We calculated the maximum zone-centre phonon frequency without LO shift and volume per atom of 9 crystals of four elements with SevenNet-l3i5, using SevenNet 0.13.0, and the results are listed below. The mean atomic mass column is not computed by the method. It is fixed by the formula of each crystal.

| crystal | structure | max. phonon at Γ, no LO shift (cm⁻¹) | volume per atom (Å³) | mean atomic mass (u) |
|---|---|---|---|---|
| ScTaSn2O6 | Fm-3m | 826.45 | 13.646 | 56 |
| KScHf2O6 | Amm2 | 776.57 | 13.999 | 54 |
| KNb2BiO6 | I-42m | 699.69 | 13.403 | 53 |
| Li4TiS3O | Cmc2_1 | 690.82 | 16.936 | 21 |
| Ba3ZrSn2O9 | P4/mmm | 667.43 | 14.930 | 59 |
| La2ZrPbO6 | R-3 | 610.77 | 16.969 | 67 |
| BaSrRh2O6 | P4/mmm | 555.92 | 13.175 | 53 |
| SrRu2PbO6 | I-42m | 548.86 | 12.641 | 59 |
| Al8Cu2PtRu | C2 | 352.14 | 15.481 | 53 |

- ScTaSn2O6 comes out on top in maximum zone-centre phonon frequency without LO shift, at 826.45 cm⁻¹, while Al8Cu2PtRu sits at the bottom with 352.14 cm⁻¹.
- Sorting by mean atomic mass does not bring any clear order into maximum zone-centre phonon frequency without LO shift for this set.
- Compare KScHf2O6 and BaSrRh2O6. Their mean atomic mass is close (54 u versus 53 u), while their maximum zone-centre phonon frequency without LO shift is not (776.57 cm⁻¹ versus 555.92 cm⁻¹).